Survey of band gap and mean nearest-neighbour distance across crystals that contain yttrium

Calculations with PBE in the unnamed plane-wave code provided the band gap and mean nearest-neighbour distance of 17 crystals that contain yttrium, which are presented in the following table. The mean atomic mass requires no calculation of the kind reported here, since it is fixed by the chemical formula.

| crystal | structure | band gap (eV) | mean atomic mass (u) | mean nearest-neighbour distance (Å) |
|---|---|---|---|---|
| Y2Si2O7 | C2/m | 4.871 | 31.5 | 1.7552 |
| LuYAl6O12 | P1 | 3.887 | 30.9 | 1.8399 |
| LuYAl2O6 | I-42m | 3.855 | 41.4 | 1.9721 |
| YScAl2O6 | P-3m1 | 3.837 | 28.4 | 1.9371 |
| NaYZr2O6 | Amm2 | 3.442 | 39.0 | 2.0913 |
| La2YAl3O9 | P-3m1 | 3.237 | 39.4 | 2.0405 |
| YHO | Fddd | 2.213 | 35.3 | 2.2317 |
| LaY2GaO6 | P3m1 | 1.908 | 48.2 | 2.2314 |
| YNbSiGeS8 | I-4m2 | 0.498 | 44.9 | 2.2728 |
| Y4NiPt3Sb4 | P-43m | 0.283 | 123.9 | 2.8097 |
| Y2Ni2BiSb | R3m | 0.245 | 104.3 | 2.7452 |
| YGa3N4 | Cmmm | 0.000 | 44.3 | 2.1471 |
| YCoO3 | P6_3/mmc | 0.000 | 39.2 | 1.9720 |
| Y2Sc6CN | Fm-3m | 0.000 | 47.4 | 2.5139 |
| YPb3 | Cu3Au type | 0.000 | 177.6 | 3.4640 |
| CsYZn8 | C2/m | 0.000 | 74.5 | 2.7626 |
| Y4Sb2Te3 | P-43m | 0.000 | 109.1 | 3.0333 |

The mean band gap is 3.028 eV for the 9 entries that contain oxygen and 0.128 eV for all other entries. An inverse relation between band gap and mean nearest-neighbour distance is apparent. Crystals whose band gap is larger generally have a smaller mean nearest-neighbour distance, though not in every case. YHO and YCoO3 go against this tendency. YHO has the larger band gap of the two (2.213 eV against 0.000 eV). Yet its mean nearest-neighbour distance is larger: 2.2317 Å against 1.9720 Å.